## Results for crystals that contain sulfur: density and volume per atom

The table lists density and volume per atom for 11 crystals that contain sulfur, calculated with MACE-MPA-0 in MACE 0.3.16.

\begin{tabular}{lrr}
\hline
crystal & density (g/cm³) & volume per atom (Å³) \\
\hline
Hg2SeS (Pmmn) & 9.1 & 23.30 \\
Pb3Se2S (P-3m1) & 7.7 & 29.23 \\
Sn2TeS (Cm) & 5.7 & 28.83 \\
Sn5Se3S2 (C2/m) & 5.6 & 26.68 \\
Ag5PS4I2 (Amm2) & 5.1 & 25.72 \\
BaCoSO (Cmcm) & 5.1 & 19.90 \\
Zn6Cd6TeSe2S9 (P31m) & 4.6 & 24.57 \\
Ag3PS4 (Pmn2\_1) & 4.5 & 22.22 \\
ZrCrAgS4 (Imma) & 4.3 & 20.83 \\
LiVS2 (P-3m1) & 3.3 & 15.44 \\
LiGaS2 (P3m1) & 2.8 & 20.70 \\
\hline
\end{tabular}

In general, where the density is higher, the volume per atom is larger too. Compare Hg2SeS (density 9.1 g/cm³, volume per atom 23.30 Å³) with Sn5Se3S2 (density 5.6 g/cm³, volume per atom 26.68 Å³). Here the crystal with the higher density has the smaller volume per atom. Relation used: density = mean atomic mass / volume per atom. For mass in u and volume in Å³, the conversion factor to g/cm³ is 1.6605. Of the crystals in the table, 4 contain selenium. Their mean density is 6.8 g/cm³, compared with 4.4 g/cm³ for the others. The highest density in the table belongs to Hg2SeS (9.1 g/cm³), the lowest to LiGaS2 (2.8 g/cm³).